**Calculated volume per atom and density of crystals of space group C2/m**

The following table contains the volume per atom and density of 13 crystals of space group C2/m. These values were obtained by calculation with CHGNet 0.3.0+D3(BJ), run in the chgnet package. The calculations said nothing about whether all of these crystals could be made. Several of them had only been proposed on paper.

| crystal | volume per atom (Å³) | density (g/cm³) |
|---|---|---|
| Al2O3 | 9.4 | 3.6 |
| Zr2PtSnS8 | 20.8 | 5.0 |
| LuTiClO3 | 14.3 | 5.9 |
| Sc3GaIn2N6 | 11.4 | 6.3 |
| WMoSe4 | 19.9 | 8.3 |
| ZrHfS4 | 22.3 | 4.9 |
| CaCdBr4 | 31.3 | 4.2 |
| Sc2InN3 | 11.6 | 5.9 |
| Al2Se3 | 21.9 | 4.4 |
| As2Te3 | 26.7 | 6.6 |
| PaBr3O | 29.2 | 5.5 |
| Al2S3 | 18.3 | 2.7 |
| RuC3Br2O3 | 19.3 | 3.3 |

No clear relation between the volume per atom and the density was apparent in this table. I used the relation that density equals the mean atomic mass over the volume per atom. In units of u and Å³ this ratio was converted to g/cm³ with a factor of 1.6605. The volume per atom ranged from 9.4 Å³ for Al2O3 to 31.3 Å³ for CaCdBr4. For the 3 crystals in the table that contain bromine, the volume per atom averaged 26.6 Å³. The remaining crystals averaged 17.7 Å³.